## Table of maximum shift of a host atom, outward shift of the neighbours and maximum gap near the Fermi level: point defects in crystals that contain zirconium

The maximum shift of a host atom, outward shift of the neighbours and maximum gap near the Fermi level below were calculated for 10 point defects in crystals that contain zirconium with PBEsol, using VASP 6.6.1.

| crystal | crystal structure | defect | max. shift of a host atom (Å) | mean outward shift of neighbours (Å) | max. gap near the Fermi level (eV) |
|---|---|---|---|---|---|
| Zr3HfO8 | P-42m | Hf-on-Zr antisite (site 2 of 2), cell of 24 atoms | 0.02 | -0.02 | 4.14 |
| ZrHf2TiO8 | Pm | O vacancy (next to 1 Hf and 2 Zr), cell of 23 atoms | 0.10 | 0.00 | 2.72 |
| ZrHfO4 | I4_1md | Zr-on-Hf antisite, cell of 24 atoms | 0.02 | 0.01 | 3.64 |
| ZrHfSiGeO8 | I-4 | Zr-on-Hf antisite, cell of 48 atoms | 0.02 | 0.01 | 4.22 |
| ZrSi3GeSnN8 | R3m | Ge-on-Si antisite, cell of 28 atoms | 0.08 | 0.07 | 1.09 |
| ZrTi3O8 | Cm | Zr-on-Ti antisite (site 2 of 3), cell of 36 atoms | 0.13 | 0.09 | 2.40 |
| Zr3PbO4F6 | Fm-3m | F vacancy, cell of 27 atoms | 0.16 | 0.12 | 2.19 |
| Mg4ZrTiO8 | C2/m | Mg vacancy (4-fold site), cell of 27 atoms | 0.23 | 0.15 | 2.40 |
| Zr2HfTiO8 | Pm | Zr vacancy (site 1 of 2), cell of 23 atoms | 1.37 | 0.23 | 2.67 |
| ZrS2 | – | S vacancy, sheet, cell of 35 atoms | 0.39 | 0.39 | 1.20 |

The largest maximum gap near the Fermi level belongs to the Zr-on-Hf antisite in ZrHfSiGeO8 (4.22 eV), the smallest to the Ge-on-Si antisite in ZrSi3GeSnN8 (1.09 eV). The maximum gap near the Fermi level is mostly smaller where the outward shift of the neighbours is larger. Compare the Zr vacancy in Zr2HfTiO8 with the Ge-on-Si antisite in ZrSi3GeSnN8. With 0.23 Å, the Zr vacancy in Zr2HfTiO8 has the larger outward shift of the neighbours (against 0.07 Å), yet its maximum gap near the Fermi level of 2.67 eV is larger than the 1.09 eV of the Ge-on-Si antisite in ZrSi3GeSnN8. The 5 entries that contain hafnium average 3.48 eV in maximum gap near the Fermi level, against 1.86 eV for all other entries.